## Calculated maximum zone-centre phonon frequency without LO shift, volume per atom, minimum optical phonon frequency and formation energy for crystals that contain titanium

Using UPET 0.3.1 and PET-MAD-S 1.6, we determined the maximum zone-centre phonon frequency without LO shift, volume per atom, minimum optical phonon frequency and formation energy of 9 crystals that contain titanium. The table summarizes these results.

```
crystal     structure  max. phonon at Γ, no LO shift (cm⁻¹)  volume per atom (Å³)  min. optical phonon at Γ (cm⁻¹)  formation energy (eV/atom)
TiVZn6         P4/mmm                                277.14                13.983                            111.8                       -0.17
HfTiV2Si4        Pmmm                                376.35                14.272                            -69.7                       -0.33
TiAl6Mo          Cmmm                                398.29                15.151                            148.6                       -0.41
ZrTiSiGe         Pmm2                                364.59                17.119                             64.6                       -0.56
Ti3Ir           Pm-3n                                314.15                15.653                            121.2                       -0.64
Zr2TiPdSi4         Pm                                434.41                16.538                             78.3                       -0.66
TiNbCN          P-6m2                                635.33                12.287                            214.5                       -1.09
ZrHf2TiN2        Amm2                                579.18                14.747                             42.2                       -1.38
ZrTi3V2N6        Pmm2                                617.44                 9.704                           -128.4                       -1.68
```

Across the table, the maximum zone-centre phonon frequency without LO shift mostly decreased where the formation energy increased. One deviation concerned HfTiV2Si4 and Ti3Ir. Although HfTiV2Si4 had the higher formation energy, with -0.33 eV/atom against -0.64 eV/atom, its maximum zone-centre phonon frequency without LO shift (376.35 cm⁻¹) was higher than that of Ti3Ir (314.15 cm⁻¹).

Grouping the crystals showed a mean formation energy of -1.38 eV/atom for the 3 that contain nitrogen, against -0.46 eV/atom for all others. Of the crystals listed, TiVZn6 had the highest formation energy (-0.17 eV/atom) and ZrTi3V2N6 the lowest (-1.68 eV/atom).

In the phonon table, negative frequencies denoted imaginary modes, which indicated that the structure was not stable in this form.